Distance to the site's neighbours and change in volume per atom of point defects in crystals that contain selenium

The values of distance to the site's neighbours and change in volume per atom in this table are calculated, not measured. They come from r2SCAN+D3(BJ) runs in VASP 6.6.1 for 14 point defects in crystals that contain selenium.

| crystal | crystal structure | defect | mean distance to neighbours (Å) | change in volume (%) |
|---|---|---|---|---|
| TiSe2 | CdI2 type | 12.5% As | 2.5420 | -2.259 |
| MgZnSe2 | R3m | 25% P | 2.4925 | -2.026 |
| ZrSe2 | CdI2 type | Ti-doped, cell of 27 atoms | 2.5879 | -1.467 |
| Ta2W2TeSe7 | Cm | Cl-doped, cell of 24 atoms | 2.5346 | -0.896 |
| InSe | P6_3/mmc | Hg-doped, cell of 32 atoms | 2.7076 | -0.841 |
| NbSe2 | P-6m2 | Cl-doped, cell of 36 atoms | 2.5634 | 0.109 |
| SiSe2 | P2_1/c | 3.12% Cl | 2.6012 | 0.906 |
| GeSn2Se6 | P-3m1 | Bi-doped, cell of 36 atoms | 2.8066 | 0.949 |
| Se | P3_221 | I-doped, cell of 27 atoms | 2.9872 | 0.997 |
| NbMoSe4 | P-6m2 | 6.25% Bi | 2.8719 | 1.109 |
| PtSnSe2S2 | Pm | Bi-doped, cell of 24 atoms | 2.9119 | 1.352 |
| WMoSe2S2 | P-6m2 | Sb-doped, cell of 24 atoms | 2.7662 | 1.559 |
| HfTaTeSe3 | Pm | 25% Y | 2.7718 | 2.480 |
| ZrSe3 | P2_1/m | 16.7% Bi | 3.0556 | 3.722 |

The distance to the site's neighbours and the change in volume per atom tend to rise together. Some crystals do not follow this. I-doped Se and HfTaTeSe3 with 25% Y do not fit the tendency. The distance to the site's neighbours is 2.9872 Å for I-doped Se and 2.7718 Å for HfTaTeSe3 with 25% Y. The change in volume per atom is 0.997 % for I-doped Se and 2.480 % for HfTaTeSe3 with 25% Y, so the change in volume per atom of I-doped Se is smaller.

One more exception comes from Bi-doped GeSn2Se6 and Sb-doped WMoSe2S2. Although the distance to the site's neighbours of Bi-doped GeSn2Se6 is larger at 2.8066 Å, compared with 2.7662 Å for Sb-doped WMoSe2S2, the change in volume per atom of Bi-doped GeSn2Se6 is smaller at 0.949 %, compared with 1.559 % for Sb-doped WMoSe2S2. The change in volume per atom ranges from -2.259 % for TiSe2 with 12.5% As to 3.722 % for ZrSe3 with 16.7% Bi.